### Calculated band gaps of crystals that contain lutetium

I computed the band gaps of 6 crystals that contain lutetium at the vdW-DF-cx level with SIESTA, and the table below summarizes the values. Before these calculations, I relaxed all structures with PBEsol. Unlike the other columns, the mean atomic mass was not calculated but obtained from the formula.

| crystal | band gap (eV) | mean atomic mass (u) |
|---|---|---|
| Lu2Fe3Ru3Si4 (P2/m) | 0.000 | 78 |
| LuScSi2O7 (C2) | 4.697 | 35 |
| LuBiSb (C2) | 0.000 | 169 |
| Lu2NbVO8 (C2) | 2.649 | 52 |
| LaLuSi2O7 (C2) | 4.725 | 44 |
| LuSbP (C2) | 0.000 | 109 |

The 3 crystals that contain oxygen have a mean band gap of 4.024 eV, compared with 0.000 eV for the others. The mean atomic mass and the band gap mostly move in opposite directions in this table: a higher mean atomic mass usually goes with a smaller band gap. This does not hold for LaLuSi2O7 and LuScSi2O7. Although the mean atomic mass of LaLuSi2O7 is higher (44 u compared with 35 u), its band gap of 4.725 eV is larger than the 4.697 eV of LuScSi2O7.